### Calculated outward shift of the neighbours, maximum shift of a host atom and defect formation energy of point defects in crystals that contain nickel

Here we have calculated the outward shift of the neighbours, maximum shift of a host atom and defect formation energy for 7 point defects in crystals that contain nickel, using PET-OMat-S as the method and UPET as the program, and collected the results in a table.

```
crystal     crystal structure                                      defect  mean outward shift of neighbours (Å)  max. shift of a host atom (Å)  defect formation energy (eV)
FeCoNiPt               P4/mmm         Pt-on-Fe antisite, cell of 32 atoms                                  0.04                           0.07                          0.35
TiAl3Ni2                P-3m1         Al-on-Ni antisite, cell of 24 atoms                                  0.06                           0.13                          0.59
LaMgNi4                 F-43m         Mg-on-Ni antisite, cell of 24 atoms                                  0.05                           0.09                          0.64
Y2NiRu3                  R-3m                Ni vacancy, cell of 23 atoms                                  0.04                           0.06                          1.96
Ni2PtIrSi4                 Pm  Ni vacancy (site 1 of 2), cell of 31 atoms                                 -0.01                           0.08                          2.03
Co2NiSi6                P-3m1                Ni vacancy, cell of 35 atoms                                 -0.09                           0.11                          2.44
Co3NiSi8                Pm-3m                Co vacancy, cell of 23 atoms                                 -0.04                           0.04                          2.81
```

As a rule of thumb for this table, a larger outward shift of the neighbours mostly comes with a lower defect formation energy, even if not every pair of crystals follows it. We should not expect the rule to hold for every pair. For the Mg-on-Ni antisite in LaMgNi4 and the Pt-on-Fe antisite in FeCoNiPt, the outward shift of the neighbours values are 0.05 Å and 0.04 Å, so the Mg-on-Ni antisite in LaMgNi4 has the larger one, but the defect formation energy values are 0.64 eV and 0.35 eV, and the defect formation energy of the Mg-on-Ni antisite in LaMgNi4 is higher. The defects considered are neutral, and each energy is given for atoms that are exchanged with the pure elements.